VASP calculations at the PBE level were carried out for 10 crystals of space group C2/m that contain nickel, and the resulting density and volume per atom are tabulated below. Unlike the other values, the mean atomic mass follows from the chemical formula. The volumes calculated with PBE are as a rule slightly larger than measured, which makes the densities slightly too low.

| crystal | density (g/cm³) | mean atomic mass (u) | volume per atom (Å³) |
|---|---|---|---|
| FeNiPd2O4 | 7.49 | 48.92 | 10.84 |
| Fe3CoNi2 | 8.42 | 57.31 | 11.31 |
| NiCu4 | 8.87 | 62.58 | 11.71 |
| Al3Ni2Cu2 | 6.10 | 46.49 | 12.65 |
| CoNi3Si8 | 4.83 | 38.31 | 13.18 |
| Ni5Se8 | 6.64 | 71.17 | 17.79 |
| Cd8Ni3Ir3 | 11.01 | 118.00 | 17.80 |
| Ni3Sn2Sb2 | 8.35 | 93.86 | 18.66 |
| In3Ni | 7.63 | 100.79 | 21.94 |
| Cs2Ni2PdSe4 | 5.05 | 89.50 | 29.42 |

The volume per atom ranges from 10.84 Å³ for FeNiPd2O4 to 29.42 Å³ for Cs2Ni2PdSe4. The mean atomic mass is mostly higher where the volume per atom is larger. This tendency is not followed by CoNi3Si8 and Fe3CoNi2. Although CoNi3Si8 has the larger volume per atom (13.18 Å³ against 11.31 Å³), its mean atomic mass is lower (38.31 u against 57.31 u). The tendency is likewise not followed by Cs2Ni2PdSe4 and Cd8Ni3Ir3. The larger volume per atom is found for Cs2Ni2PdSe4 (29.42 Å³, compared with 17.80 Å³ for Cd8Ni3Ir3), while the mean atomic mass of Cs2Ni2PdSe4, 89.50 u, is lower than that of Cd8Ni3Ir3, 118.00 u. The mean atomic mass is 71.17 u for Ni5Se8 and 118.00 u for Cd8Ni3Ir3, a clear difference, even though the volume per atom is almost the same (17.79 Å³ and 17.80 Å³).